Calculated mean nearest-neighbour distance and density of crystals of space group P4/nmm

For 12 crystals of space group P4/nmm, the mean nearest-neighbour distance and density given below were calculated with MACE-MPA-0 using MACE 0.3.16. The column for mean atomic mass reflects only the formula of each crystal, not any calculated property.

| crystal | mean nearest-neighbour distance (Å) | density (g/cm³) | mean atomic mass (u) |
|---|---|---|---|
| CaNiBN | 1.841 | 4.35 | 30.9 |
| YAlN2 | 1.974 | 4.89 | 36.0 |
| KLaHfO4 | 2.184 | 6.17 | 60.1 |
| LaZnPO | 2.430 | 5.74 | 62.8 |
| NiPd | 2.538 | 10.33 | 82.6 |
| LaFePS | 2.546 | 5.97 | 64.4 |
| PdSiGe | 2.566 | 6.85 | 69.0 |
| BaCuTe2 | 2.868 | 5.95 | 114.0 |
| ZrCuPb2 | 2.903 | 10.79 | 142.3 |
| BaMgGe | 3.081 | 4.43 | 78.1 |
| KMgSb | 3.183 | 3.14 | 61.7 |
| La2SbTe3 | 3.249 | 6.78 | 130.4 |

On the whole, the density increases with the mean atomic mass, though the trend admits exceptions. BaMgGe has a higher mean atomic mass than KLaHfO4 (78.1 u against 60.1 u), yet its density is lower, at 4.43 g/cm³ against 6.17 g/cm³. Heavier atoms would by themselves raise the density of BaMgGe relative to KLaHfO4. They occupy more room, however (29.2 Å³ against 16.2 Å³ per atom), and this makes BaMgGe the less dense crystal. The density is highest for ZrCuPb2, with 10.79 g/cm³, and lowest for KMgSb, with 3.14 g/cm³. Such calculations leave open whether each of these crystals can be synthesized. Some of them have been described only theoretically.